Computed maximum zone-centre phonon frequency without LO shift, minimum direct gap, transverse speed of sound and elastic constant C12 for a set of crystals of space group I-4

The following table contains calculated values of maximum zone-centre phonon frequency without LO shift, minimum direct gap, transverse speed of sound and elastic constant C12 for 7 crystals of space group I-4. The calculations were carried out in the unnamed code with r2SCAN.

```
crystal    max. phonon at Γ, no LO shift (cm⁻¹)  minimum direct gap (eV)  transverse speed of sound (km/s)  C12 (GPa)
In5AsP4                                     338                    0.835                               2.6       43.5
GaInAg2S4                                   343                    1.167                               1.9       56.5
Ga5AsP4                                     389                    2.073                               3.6       47.1
Al5AsP4                                     435                    2.308                               4.4       53.6
ScSbO4                                      916                    4.361                               1.5       -7.2
GaPO4                                      1063                    5.839                               2.5       -9.9
AlPO4                                      1117                    6.500                               3.2      -28.3
```

For GaInAg2S4, the elastic constant C12 is highest in the table, at 56.5 GPa. For AlPO4, it is lowest, at -28.3 GPa. As a rule, crystals with a larger minimum direct gap are seen to have a lower elastic constant C12, although there are exceptions. Not all crystals follow the trend, as Al5AsP4 and In5AsP4 show. The minimum direct gap is larger for Al5AsP4 (2.308 eV versus 0.835 eV), but the elastic constant C12 of Al5AsP4, 53.6 GPa, is higher than that of In5AsP4, 43.5 GPa. If only the 3 crystals that contain oxygen are considered, a mean elastic constant C12 of -15.1 GPa is obtained, compared with 50.2 GPa for the remaining crystals. A single element is replaced by the next one down its group in the series Al5AsP4 53.6 GPa, Ga5AsP4 47.1 GPa, In5AsP4 43.5 GPa. At each step, the elastic constant C12 falls.